### Table of formation energy and maximum zone-centre phonon frequency without LO shift for crystals of three elements

PBEsol+SOC calculations in the unnamed plane-wave code supply the formation energy and maximum zone-centre phonon frequency without LO shift for the 8 crystals of three elements of this table.

```
crystal     structure  formation energy (eV/atom)  max. phonon at Γ, no LO shift (cm⁻¹)
MgHgBi   half-Heusler                     -0.0612                                 132.3
MgCuBi   half-Heusler                     -0.1069                                 192.6
InAuTe2         I-42d                     -0.1580                                 164.4
GaAuTe2         I-42d                     -0.1649                                 197.8
LiMgBi   half-Heusler                     -0.2798                                 360.1
GaAuS2          I-42d                     -0.3733                                 346.8
CsMgBi         P4/nmm                     -0.5050                                 228.6
AgGaS2          I-42d                     -0.5302                                 351.5
```

Crystals with a higher maximum zone-centre phonon frequency without LO shift tend to have a lower formation energy, though not in every case. Compared with CsMgBi, LiMgBi has the higher maximum zone-centre phonon frequency without LO shift (360.1 cm⁻¹ against 228.6 cm⁻¹) and still the higher formation energy (-0.2798 eV/atom against -0.5050 eV/atom).

Averaged over the 3 crystals that contain gallium, the maximum zone-centre phonon frequency without LO shift is 298.7 cm⁻¹, against 215.6 cm⁻¹ for the rest. Of the crystals listed, LiMgBi has the highest maximum zone-centre phonon frequency without LO shift, at 360.1 cm⁻¹, and MgHgBi the lowest, at 132.3 cm⁻¹.